**Table of band gap, ionisation energy and electron affinity: films with (110) faces**

The table below lists the band gap, ionisation energy and electron affinity of 8 films with (110) faces, all calculated with PBE in Quantum ESPRESSO.

```json
[
  {"crystal": "CsH(110)", "crystal structure": "CsCl type", "film": "5.4 Å", "band gap (eV)": 2.1, "ionisation energy (eV)": 2.86, "electron affinity (eV)": 0.726},
  {"crystal": "CsI(110)", "crystal structure": "CsCl type", "film": "6.6 Å", "band gap (eV)": 3.4, "ionisation energy (eV)": 5.03, "electron affinity (eV)": 1.610},
  {"crystal": "AlN(110)", "crystal structure": "zinc blende", "film": "12.4 Å", "band gap (eV)": 2.7, "ionisation energy (eV)": 5.65, "electron affinity (eV)": 2.980},
  {"crystal": "KAg3Se2(110)", "crystal structure": "C2/m", "film": "12.7 Å", "band gap (eV)": 1.5, "ionisation energy (eV)": 4.78, "electron affinity (eV)": 3.275},
  {"crystal": "SiGeSn2(110)", "crystal structure": "C2/m", "film": "6.1 Å, H-capped", "band gap (eV)": 1.6, "ionisation energy (eV)": 5.14, "electron affinity (eV)": 3.577},
  {"crystal": "InP(110)", "crystal structure": "zinc blende", "film": "10.5 Å", "band gap (eV)": 1.0, "ionisation energy (eV)": 5.18, "electron affinity (eV)": 4.144},
  {"crystal": "CdS(110)", "crystal structure": "–", "film": "15 Å, S at the surface", "band gap (eV)": 1.4, "ionisation energy (eV)": 5.97, "electron affinity (eV)": 4.561},
  {"crystal": "BP(110)", "crystal structure": "–", "film": "11 Å, P at the surface", "band gap (eV)": 0.3, "ionisation energy (eV)": 5.56, "electron affinity (eV)": 5.299}
]
```

There is a general tendency in the table for a larger electron affinity to go with a smaller band gap, although it does not hold for every pair. It does not hold for CsI(110) against CsH(110): electron affinity 1.610 eV against 0.726 eV, but band gap 3.4 eV against 2.1 eV, so the band gap of CsI(110) is larger. The largest electron affinity in the table belongs to BP(110) (5.299 eV), and the smallest to CsH(110) (0.726 eV).